### Calculated values of work function and density of states near the Fermi level for films with (110) faces

Using the unnamed code with r2SCAN, the work function and density of states near the Fermi level were calculated for 8 films with (110) faces, and the table below presents them side by side. It should be kept in mind that the geometries come from a prior relaxation with PBE.

| crystal | crystal structure | film | work function (eV) | DOS within 0.2 eV of the Fermi level (states/eV per atom) |
|---|---|---|---|---|
| Co2Ni(110) | – | 8 Å, Ni at the surface | 4.455 | 0.987 |
| Fe5Ni4Pt(110) | Pmmm | 6.3 Å | 4.885 | 0.809 |
| CoPt(110) | P4/mmm | 9.5 Å | 5.016 | 0.770 |
| Ti3Pd5(110) | P4/mmm | 11.7 Å | 4.331 | 0.757 |
| Fe3Si(110) | Fm-3m | 5.9 Å | 4.708 | 0.718 |
| Ta3Mo3N4(110) | P4mm | 8.6 Å | 3.474 | 0.541 |
| ZnPb(110) | CsCl type | 7.8 Å | 4.054 | 0.498 |
| HfSi2(110) | Cmcm | 7.1 Å | 3.213 | 0.361 |

The two ends of the table in work function are CoPt(110), with 5.016 eV, and HfSi2(110), with 3.213 eV, the former having the largest work function and the latter the smallest work function. On the whole, the density of states near the Fermi level and the work function rise together: where the density of states near the Fermi level is higher, the work function is mostly larger too, with some exceptions. A counterexample is provided by Co2Ni(110), whose density of states near the Fermi level of 0.987 states/eV per atom is higher than the 0.770 states/eV per atom of CoPt(110), while its work function (4.455 eV) is nevertheless smaller than the 5.016 eV of CoPt(110).